Unnamed-code calculations with PBE give the net spin moment per atom, formation energy and lattice parameter a of the 6 crystals of space group P-6m2 that contain tin listed here.

| crystal | net moment per atom (μB) | formation energy (eV/atom) | a (Å) |
|---|---|---|---|
| Fe7Sn4 | 1.40 | 0.161 | 4.3697 |
| Mn6SnBi | 1.30 | 0.256 | 5.5371 |
| Fe3Mo3Sn2 | 0.89 | 0.166 | 5.6916 |
| V3Fe3Sn2 | 0.68 | 0.014 | 5.5623 |
| Co7Sn4 | 0.47 | 0.125 | 4.2695 |
| Co4GeSn | 0.39 | 0.101 | 4.1632 |

The net spin moment per atom is largest for Fe7Sn4, at 1.40 μB, and smallest for Co4GeSn, at 0.39 μB. A larger net spin moment per atom tends to go with a higher formation energy. The trend does not hold for Fe7Sn4 and Mn6SnBi: with a larger net spin moment per atom (1.40 μB against 1.30 μB), Fe7Sn4 has a lower formation energy (0.161 eV/atom against 0.256 eV/atom).